Here are 8 point defects in crystals that contain selenium with their gap between filled and empty levels, outward shift of the neighbours and defect formation energy. The values were calculated with PBEsol, using GPAW 26.7.0.

| crystal | crystal structure | defect | gap between filled and empty levels (eV) | mean outward shift of neighbours (Å) | defect formation energy (eV) |
|---|---|---|---|---|---|
| GeAsSe | – | Ge vacancy (site 1 of 2), sheet, cell of 23 atoms | 0.6 | -0.58 | 2.172 |
| Ga2SeS | – | Se vacancy, sheet, cell of 31 atoms | 1.1 | -0.28 | 2.678 |
| Zn2SeS | R3m | S-on-Se antisite, cell of 28 atoms | 1.5 | -0.09 | -0.356 |
| Pb2TeSe | C2/m | Pb-on-Te antisite (site 2 of 2), cell of 24 atoms | 0.0 | -0.05 | 2.079 |
| InCuSeS | Pmm2 | Se vacancy, cell of 31 atoms | 0.4 | 0.03 | 1.773 |
| BiSbTe2Se | – | Te-on-Bi antisite, sheet, cell of 20 atoms | 0.0 | 0.03 | 1.204 |
| AgBiSe2 | R-3m | Bi vacancy, cell of 27 atoms | 0.0 | 0.21 | 1.472 |
| InBiSe3 | – | Bi vacancy, sheet, cell of 19 atoms | 0.0 | 0.43 | 2.607 |

The outward shift of the neighbours is largest for the Bi vacancy in InBiSe3 (0.43 Å) and smallest for the Ge vacancy in GeAsSe (-0.58 Å). On the whole, the outward shift of the neighbours goes down as the gap between filled and empty levels goes up: where the gap between filled and empty levels is larger, the outward shift of the neighbours is mostly smaller. Compare the S-on-Se antisite in Zn2SeS with the Ge vacancy in GeAsSe: the gap between filled and empty levels is 1.5 eV for the S-on-Se antisite in Zn2SeS and 0.6 eV for the Ge vacancy in GeAsSe, so the S-on-Se antisite in Zn2SeS has the larger gap between filled and empty levels. Even so, its outward shift of the neighbours of -0.09 Å is larger than the -0.58 Å of the Ge vacancy in GeAsSe. If you separate out the 3 crystals that contain bismuth, their mean outward shift of the neighbours is 0.22 Å, compared with -0.19 Å for the rest.